Below you will find 11 crystals of space group P3m1 that contain nitrogen. Their effective hole mass, effective electron mass and formation energy were calculated with PBEsol, and GPAW 26.7.0 was the program used. Unlike the other columns, the mean atomic mass comes from the formula alone, not from the calculations.

```
crystal     hole mass (mₑ)  electron mass (mₑ)  mean atomic mass (u)  formation energy (eV/atom)
YScN2                 0.43               0.667                    40                      -1.766
Sc5Al3N8              0.43               0.564                    26                      -1.633
AlB2PN2               0.37               0.514                    18                      -0.680
YSc2In3N6             0.43               0.505                    51                      -0.897
AlBN2                 0.83               0.492                    16                      -1.010
YScGaN3               0.65               0.346                    41                      -1.300
Al3InN4               0.78               0.281                    31                      -1.006
AlBAsN                0.32               0.257                    32                      -0.585
ZnSiN2                0.64               0.236                    30                      -0.562
ScAl2In3N6            0.55               0.169                    44                      -0.680
AlIn2N3               0.22               0.074                    50                      -0.395
```

Among these crystals, YScN2 has the largest effective electron mass (0.667 mₑ). The smallest value, 0.074 mₑ, is found for AlIn2N3. As a general pattern, the effective electron mass tends to be smaller where the formation energy is higher. Some crystals may not follow it. Not every pair follows it. Compare AlB2PN2 and YScGaN3: the formation energy of AlB2PN2 is -0.680 eV/atom, that of YScGaN3 is -1.300 eV/atom, but for the effective electron mass we find 0.514 mₑ for AlB2PN2 and 0.346 mₑ for YScGaN3, so the effective electron mass of AlB2PN2 is larger. If we average separately, the 3 crystals that contain yttrium reach a mean effective electron mass of 0.506 mₑ, and the rest reach 0.323 mₑ.